### Tungsten vacancies in crystals that contain carbon: outward shift of the neighbours, defect formation energy, density of states near the Fermi level and maximum shift of a host atom

Calculated values of outward shift of the neighbours, defect formation energy, density of states near the Fermi level and maximum shift of a host atom are reported here for 9 tungsten vacancies in crystals that contain carbon. All calculations used PBEsol as implemented in VASP.

| crystal | crystal structure | defect | mean outward shift of neighbours (Å) | defect formation energy (eV) | DOS within 0.4 eV of the Fermi level (states/eV per atom) | max. shift of a host atom (Å) |
|---|---|---|---|---|---|---|
| WC | WC type | W vacancy, cell of 35 atoms | 0.10 | 6.34 | 0.3 | 0.110 |
| Ta2NbWC4 | P3m1 | W vacancy, cell of 31 atoms | 0.03 | 3.89 | 0.3 | 0.152 |
| TiTaWC3 | Imm2 | W vacancy, cell of 29 atoms | 0.05 | 3.45 | 0.3 | 0.113 |
| WMoC2 | Pmm2 | W vacancy, cell of 31 atoms | 0.10 | 6.60 | 0.3 | 0.106 |
| WSiC2 | R3m | W vacancy, cell of 27 atoms | 0.04 | 2.93 | 0.4 | 0.129 |
| Ta2W2CN | P2/m | W vacancy, cell of 23 atoms | 0.01 | 2.01 | 0.4 | 0.060 |
| TiWCS | P-6m2 | W vacancy, cell of 31 atoms | -0.04 | 0.16 | 0.4 | 0.144 |
| HfWC | P3m1 | W vacancy, cell of 26 atoms | 0.06 | 4.29 | 0.5 | 0.071 |
| ZrWC | P3m1 | W vacancy, cell of 26 atoms | 0.06 | 3.82 | 0.6 | 0.084 |

A higher defect formation energy mostly goes with a larger outward shift of the neighbours in this table. The W vacancy in Ta2NbWC4 and the W vacancy in TiTaWC3 do not follow this tendency. The W vacancy in Ta2NbWC4 has the higher defect formation energy (3.89 eV against 3.45 eV), but its outward shift of the neighbours is smaller (0.03 Å against 0.05 Å). Conditions: neutral defects, energies relative to the pure elements as the source and sink of atoms.